Below are 8 crystals that contain arsenic. The volume per atom, formation energy and band gap in the table come from r2SCAN calculations run in VASP.

| crystal | volume per atom (Å³) | formation energy (eV/atom) | band gap (eV) |
|---|---|---|---|
| AlIn4Sb2As3 (R3m) | 30.013 | -0.3177 | 0.000 |
| Mg2Hg2GePb3As8 (C2) | 28.475 | -0.1085 | 0.000 |
| CaBAs (C2/m) | 21.514 | 0.1519 | 0.000 |
| Pd3PtAs8 (R-3) | 18.204 | -0.4241 | 0.000 |
| IrAs (NiAs type) | 16.577 | -0.1655 | 0.000 |
| Al3Ga3Sb4As2 (Pm) | 27.067 | -0.3014 | 0.187 |
| Al2GaIn2Sb4As (C2) | 30.123 | -0.2658 | 0.625 |
| CsAsCl4 (Cmmm) | 34.936 | -1.1641 | 2.198 |

IrAs sits at the low end with a volume per atom of 16.577 Å³, and CsAsCl4 at the high end with 34.936 Å³. There is a tendency for the band gap to be larger where the volume per atom is larger. AlIn4Sb2As3 has a larger volume per atom than Al3Ga3Sb4As2 (30.013 Å³ vs. 27.067 Å³), yet the band gap of AlIn4Sb2As3 is smaller: 0.000 eV vs. 0.187 eV.